## Calculated band gaps for crystals that contain mercury

Here we list band gaps for 8 crystals that contain mercury. The calculations used r2SCAN and were run in VASP. Structure relaxation was done with PBEsol prior to the calculations listed here. The mean atomic mass is given by the formula of each crystal. It is not a result of the calculations.

| crystal | mean atomic mass (u) | band gap (eV) |
|---|---|---|
| ZnCdHgSe3 (Imm2) | 102.5 | 0.569 |
| Ga3Hg (P6_3/mmc) | 102.4 | 0.000 |
| Hg4SiPbP4 (Amm2) | 116.2 | 0.000 |
| ZnHg3 (I4/mmm) | 166.8 | 0.000 |
| Mg2ZnHgTe4 (Cm) | 103.1 | 1.346 |
| CdHg3TeS3 (Pmm2) | 117.2 | 0.000 |
| Zn3HgS4 (Pm) | 65.6 | 1.635 |
| Zn4HgS5 (R3m) | 62.2 | 1.394 |

The mean atomic mass is almost equal for Ga3Hg and Mg2ZnHgTe4, at 102.4 u and 103.1 u. The band gap is not: 0.000 eV for Ga3Hg, 1.346 eV for Mg2ZnHgTe4. As a rule of thumb, a higher mean atomic mass comes with a smaller band gap in this table. Some crystals do not follow it. One exception is Mg2ZnHgTe4. It has a higher mean atomic mass than Ga3Hg (103.1 u against 102.4 u), but its band gap is larger (1.346 eV against 0.000 eV).